For each of 6 point defects in crystals that contain indium, the density of states near the Fermi level and defect formation energy were calculated with PBE in SIESTA 5.4.2 and entered in the table below.

```
crystal     crystal structure                                      defect  DOS within 0.4 eV of the Fermi level (states/eV per atom)  defect formation energy (eV)
In2Ag                  I4/mcm         In-on-Ag antisite, cell of 24 atoms                                                      0.405                          0.53
LiIn2Pt               Heusler         Pt-on-In antisite, cell of 32 atoms                                                      0.290                         -0.08
Mg4InSb                  R-3m         Sb-on-In antisite, cell of 24 atoms                                                      0.280                         -0.23
In2Ag4SnSb               Pmm2                Sn vacancy, cell of 31 atoms                                                      0.368                          0.22
LuInAu2               Heusler         Lu-on-In antisite, cell of 32 atoms                                                      0.389                         -0.95
InBiSb2Te6               Imm2  Te vacancy (site 5 of 6), cell of 29 atoms                                                      0.455                          1.28
```

- Of the crystals in the table, the Te vacancy in InBiSb2Te6 has the highest defect formation energy, at 1.28 eV, and the Lu-on-In antisite in LuInAu2 the lowest, at -0.95 eV.
- Sorting the table by defect formation energy shows the density of states near the Fermi level increasing for the most part.
- The Pt-on-In antisite in LiIn2Pt and the Lu-on-In antisite in LuInAu2 do not fit the pattern. With -0.08 eV, the Pt-on-In antisite in LiIn2Pt has a higher defect formation energy than the Lu-on-In antisite in LuInAu2 with -0.95 eV, yet the density of states near the Fermi level of the Pt-on-In antisite in LiIn2Pt (0.290 states/eV per atom) is lower than that of the Lu-on-In antisite in LuInAu2 (0.389 states/eV per atom).

The defects are treated as neutral, and the pure elements serve as the reference for the atoms exchanged.